Sheets that contain selenium: layer spacing and minimum direct gap

For 13 sheets that contain selenium, the following table gives the layer spacing and minimum direct gap as calculated with PBE+D3(BJ) in VASP.

```
crystal                                 form  layer spacing (Å)  minimum direct gap (eV)
BiSbTe2Se               parallel, Te over Sb              10.19                    0.582
ScSb3Te5Se                          2 layers              10.01                    0.422
Sb2Se3      turned 180°, Se over a deeper Se               9.56                    0.373
Al2SeS                   parallel, Se over S               8.57                    2.510
Al2TeSe        turned 180°, Se over a hollow               8.32                    1.765
GaInSeS                 parallel, Se over Ga               8.09                    1.127
PtSe2                turned 180°, Se over Se               6.24                    1.049
W2Mo2Se3S5                          2 layers               6.21                    1.424
Ta2Se5                              2 layers               6.20                    0.753
HfSeS                     parallel, S over S               5.95                    1.562
GeSn2Se4S2                          2 layers               5.90                    0.287
PtSnSeS3                            2 layers               5.41                    1.132
Hg3AsSe4I                           2 layers               5.03                    1.242
```

- Al2SeS has the largest minimum direct gap in the table, 2.510 eV, and GeSn2Se4S2 has the smallest, 0.287 eV.
- Across the table, the layer spacing gives no clear indication of the minimum direct gap.
- Of the crystals in the table, 3 contain antimony. Their mean minimum direct gap is 0.459 eV, that of the others 1.285 eV.